**Summary of basal-plane thermal expansion coefficient at 300 K, Young's modulus and formation energy across crystals of space group P6/mmm**

You'll find 8 crystals of space group P6/mmm listed below together with their basal-plane thermal expansion coefficient at 300 K, Young's modulus and formation energy, each calculated with PET-OMAD-S using UPET.

```
crystal,basal-plane thermal expansion coefficient at 300 K (×10⁻⁶/K),Young's modulus (GPa),formation energy (eV/atom)
AlB2,8,264.6,-0.0394
MgB2,5,288.6,-0.1394
SrZn5,26,86.7,-0.2155
CaZn5,31,101.3,-0.2479
CaPt5,10,221.5,-0.4926
SrGa2,26,66.3,-0.5128
YB2,8,321.5,-0.6294
VB2,4,550.4,-0.7964
```

The table suggests that the basal-plane thermal expansion coefficient at 300 K tends to be smaller in crystals whose Young's modulus is higher, at least as a rule. Take CaZn5 and SrGa2, which do not fit: the Young's modulus of CaZn5 is higher (101.3 GPa, against 66.3 GPa for SrGa2), whilst its basal-plane thermal expansion coefficient at 300 K is larger (31 ×10⁻⁶/K, against 26 ×10⁻⁶/K). The 4 crystals that contain boron have a mean basal-plane thermal expansion coefficient at 300 K of 6 ×10⁻⁶/K, compared with 23 ×10⁻⁶/K for the rest. CaZn5 has the largest basal-plane thermal expansion coefficient at 300 K in the table, at 31 ×10⁻⁶/K, and VB2 the smallest, at 4 ×10⁻⁶/K.